**Crystals that contain tantalum, calculated effective electron mass and band gap**

The table lists 8 crystals that contain tantalum with their effective electron mass and band gap, calculated with PBE in CP2K. The crystal structures had been relaxed beforehand with r2SCAN.

```
crystal             electron mass (mₑ)  band gap (eV)
TaNbS5 (P1)                       0.58           0.36
La2TaAlO7 (Cmmm)                  0.28           0.67
TaNb2VO10 (Pm)                    1.73           1.74
ScTaPb2O6 (Pmm2)                  0.33           2.49
La2LuTaO7 (Cmmm)                  0.55           2.97
Ba3SrTaNbO9 (P3m1)                0.87           3.12
LuHf2TaO8 (I-4)                   1.87           3.86
YHf2TaO8 (I-4)                    1.89           3.92
```

The effective electron mass of YHf2TaO8, 1.89 mₑ, is the largest effective electron mass in the table. At the other end stands La2TaAlO7 with 0.28 mₑ. Crystals with a larger band gap mostly have a larger effective electron mass as well. Against the tendency, the effective electron mass of ScTaPb2O6 is smaller than that of TaNbS5 (0.33 mₑ against 0.58 mₑ), although ScTaPb2O6 has the larger band gap (2.49 eV against 0.36 eV).